Defect formation energy, maximum shift of a host atom, outward shift of the neighbours and density of states near the Fermi level in a set of magnesium vacancies

For 10 magnesium vacancies, I calculated defect formation energy, maximum shift of a host atom, outward shift of the neighbours and density of states near the Fermi level with PBEsol in VASP, and the table collects them.

| crystal | crystal structure | defect | defect formation energy (eV) | max. shift of a host atom (Å) | mean outward shift of neighbours (Å) | DOS within 0.4 eV of the Fermi level (states/eV per atom) |
|---|---|---|---|---|---|---|
| Mg | fcc | Mg vacancy, cell of 35 atoms | 0.9 | 0.030 | 0.0 | 0.5 |
| MgCuSi | P-62m | Mg vacancy, cell of 26 atoms | 1.5 | 0.343 | 0.0 | 0.4 |
| Mg3CdCu8 | P-4m2 | Mg vacancy (next to 12 Cu and 4 Mg), cell of 23 atoms | 1.8 | 0.232 | 0.0 | 0.4 |
| Mg14SiSb | P-6m2 | Mg vacancy (next to 12 Mg), cell of 31 atoms | 0.9 | 0.108 | 0.0 | 0.4 |
| Y2MgGe2 | P4/mbm | Mg vacancy, cell of 29 atoms | 2.0 | 0.051 | 0.0 | 0.4 |
| MgSiAs2 | R-3m | Mg vacancy, cell of 51 atoms | 1.6 | 0.093 | 0.0 | 0.4 |
| Li2Mg3Au | P-3m1 | Mg vacancy (14-fold site), cell of 35 atoms | 0.8 | 2.194 | -0.2 | 0.4 |
| Mg5TeS4 | R-3m | Mg vacancy (site 3 of 3), cell of 29 atoms | 3.0 | 0.289 | 0.1 | 0.2 |
| MgZn2 | cubic Laves | Mg vacancy, cell of 23 atoms | 1.1 | 0.151 | 0.0 | 0.3 |
| MgW | Cmmm | Mg vacancy, −1.5% biaxial strain in the (001) plane, cell of 35 atoms | 0.7 | 0.411 | -0.1 | 0.6 |

In general, a higher defect formation energy comes with a larger outward shift of the neighbours in this table. Against the tendency, the Mg vacancy in Li2Mg3Au and the Mg vacancy in MgW stand the other way round in outward shift of the neighbours: the Mg vacancy in Li2Mg3Au has the higher defect formation energy (0.8 eV vs. 0.7 eV), but an outward shift of the neighbours of -0.2 Å, which is smaller than -0.1 Å. Energies refer to neutral defects, with atoms exchanged with the pure elements.